Here you will find 15 crystals of space group I-4m2, each with its shear modulus, elastic constant C13, elastic constant C33 and minimum optical phonon frequency as calculated in SevenNet 0.13.0 at the SevenNet-l3i5 level.

```
crystal     shear modulus (GPa)  C13 (GPa)  C33 (GPa)  min. optical phonon at Γ (cm⁻¹)
SrCoNiAs2                    22       51.0       43.5                               51
BaMnCoAs2                    23       35.9       61.1                               68
BeHg2Te2Se                   15       38.0       62.2                               24
Li2LuInO4                    45       72.1       69.9                               78
In3SbP2                      24       34.9       77.5                               53
Zn5TeS4                      24       54.5       87.7                               44
Ti4PC                        43       37.7      128.6                              113
GdFeCoGe2                    49       98.4      169.2                              107
GdPdRuSi2                    44      115.8      208.6                               92
WMoC                         77      170.8      234.2                               92
AlCoCuIr                     43      159.9      244.3                              121
LaTi2TaO8                    28      103.5      331.4                               77
VGaSi2O8                     73      148.2      351.5                               70
ZrHfGe2O8                    83      134.5      421.2                              123
ScTaSi2O8                   100      153.4      472.6                              137
```

The elastic constant C33 mostly rises along with the elastic constant C13. It does not hold for SrCoNiAs2 and In3SbP2. Here the crystal with the higher elastic constant C13, SrCoNiAs2 (51.0 GPa against 34.9 GPa), is also the one whose elastic constant C33 is lower (43.5 GPa against 77.5 GPa). Calculations of this type leave open whether every one of these crystals can be made, and some have only ever existed on paper.